We report here the density, formation energy and mean nearest-neighbour distance of 12 crystals of space group I4/mmm, as calculated at the PET-OMat-S level in UPET. The mean atomic mass given in the table is derived from the composition alone and is not a result of the calculations.

| crystal | density (g/cm³) | mean atomic mass (u) | formation energy (eV/atom) | mean nearest-neighbour distance (Å) |
|---|---|---|---|---|
| CaLaIn2 | 5.65 | 102.16 | -0.52 | 3.285 |
| Nb2W | 11.69 | 123.22 | -0.01 | 2.804 |
| BaZn2As2 | 5.85 | 83.59 | -0.65 | 2.772 |
| Fe2PdPt5 | 16.69 | 149.19 | -0.20 | 2.758 |
| VRh2Sn | 10.10 | 93.87 | -0.40 | 2.758 |
| K3Mn2Cl7 | 2.40 | 39.61 | -1.70 | 2.701 |
| CaMg2Sn2S5 | 3.64 | 48.64 | -1.10 | 2.657 |
| Mn3Ga | 7.83 | 58.63 | -0.08 | 2.564 |
| BaMn2P2 | 5.52 | 61.83 | -0.80 | 2.487 |
| ZrFe2Ge2 | 7.72 | 69.63 | -0.34 | 2.447 |
| HfV2Co2 | 9.04 | 79.65 | 0.06 | 2.434 |
| Ti2Nb2CN3 | 6.61 | 41.95 | -1.21 | 2.159 |

HfV2Co2 shows the highest formation energy (0.06 eV/atom) and K3Mn2Cl7 the lowest (-1.70 eV/atom). The formation energy and the density broadly increase together across the table. This tendency is not without exceptions. HfV2Co2 has a higher formation energy than Fe2PdPt5 (0.06 eV/atom against -0.20 eV/atom), yet its density is lower (9.04 g/cm³ against 16.69 g/cm³). The same holds for CaLaIn2 relative to Ti2Nb2CN3. Although the formation energy of CaLaIn2 (-0.52 eV/atom) is higher than that of Ti2Nb2CN3 (-1.21 eV/atom), the density of CaLaIn2 (5.65 g/cm³) is lower than that of Ti2Nb2CN3 (6.61 g/cm³).